This table contains calculated values of ionisation energy, electron affinity and minimum direct gap for 12 films that contain gallium. All calculations were done in VASP using SCAN. The calculations used crystal structures relaxed with r2SCAN.

| crystal | crystal structure | film | ionisation energy (eV) | electron affinity (eV) | minimum direct gap (eV) |
|---|---|---|---|---|---|
| GaAlAs2(100) | Pmn2_1 | 4.0 Å | 5.7 | 3.656 | 2.05 |
| Al3Ga2As5(11-20) | R3m | 4.0 Å | 5.7 | 3.664 | 2.24 |
| Al3Ga2Sb5(100) | Imm2 | 4.4 Å | 5.2 | 3.775 | 1.52 |
| GaInSb2(11-20) | R3m | 9.1 Å | 4.7 | 3.994 | 0.88 |
| Ga2SbAs(11-20) | P3m1 | 10.6 Å | 4.9 | 4.031 | 0.92 |
| AlGa2As2P(010) | Cm | 7.9 Å | 5.5 | 4.063 | 1.61 |
| Al2GaSb3(11-20) | P3m1 | 8.7 Å | 4.9 | 4.067 | 1.32 |
| Al4GaSb5(100) | Imm2 | 8.7 Å | 5.0 | 4.093 | 0.92 |
| Ga2InAs3(010) | Imm2 | 12.5 Å | 5.1 | 4.111 | 0.97 |
| GaAs(110) | zinc blende | 10.0 Å | 5.1 | 4.128 | 1.25 |
| AlGa2Sb2As(11-20) | P3m1 | 6.4 Å | 5.0 | 4.742 | 0.55 |
| Al4GaAsP4(11-20) | R3m | 5.8 Å | 5.7 | 5.063 | 0.70 |

The electron affinity and the minimum direct gap tend to change in opposite directions: crystals with a larger electron affinity mostly have a smaller minimum direct gap. This does not hold for GaAs(110) and GaInSb2(11-20): GaAs(110) has the larger electron affinity of the two, 4.128 eV compared with 3.994 eV, while its minimum direct gap of 1.25 eV is larger than the 0.88 eV of GaInSb2(11-20). The largest electron affinity in the table is that of Al4GaAsP4(11-20), 5.063 eV, and the smallest is that of GaAlAs2(100), 3.656 eV.